Here are 13 crystals of space group Fm-3m with their effective electron mass, volume per atom, Young's modulus and elastic constant C44. These values come from r2SCAN calculations run in VASP 6.6.1.

```
crystal     electron mass (mₑ)  volume per atom (Å³)  Young's modulus (GPa)  C44 (GPa)
Cs2SnI6                   0.25                46.127                   13.8       7.39
Cs2InAgBr6                0.21                33.886                   29.0      10.64
Cs2SnCl6                  0.61                31.829                   16.4       8.00
Sr6BiSbN2                 0.22                28.320                   95.9      39.60
Sr6BiAsN2                 0.25                27.559                   97.4      38.61
Sr6BiPN2                  0.26                27.285                   98.3      38.41
Cs2MnF6                   4.03                19.696                   20.9       8.58
Li3Sb                     0.37                17.463                   65.8      50.48
Ba2TiPbO6                 0.37                14.180                  223.1      89.20
Rb2NbBiO6                 0.24                14.045                  258.8      92.69
Rb2TaNbO6                 0.42                13.189                  325.9     116.52
Sr2YFeO6                  1.00                13.008                  185.1      53.39
Ca2NbAlO6                 0.86                11.276                  284.7     111.11
```

In this set, Rb2TaNbO6 has the highest elastic constant C44, 116.52 GPa, and Cs2SnI6 the lowest, 7.39 GPa. Looking down the columns, crystals with a higher elastic constant C44 usually also show a higher Young's modulus. Compare Li3Sb with Sr6BiPN2. Although Li3Sb has the higher elastic constant C44, 50.48 GPa against 38.41 GPa, its Young's modulus of 65.8 GPa is lower than that of Sr6BiPN2, 98.3 GPa.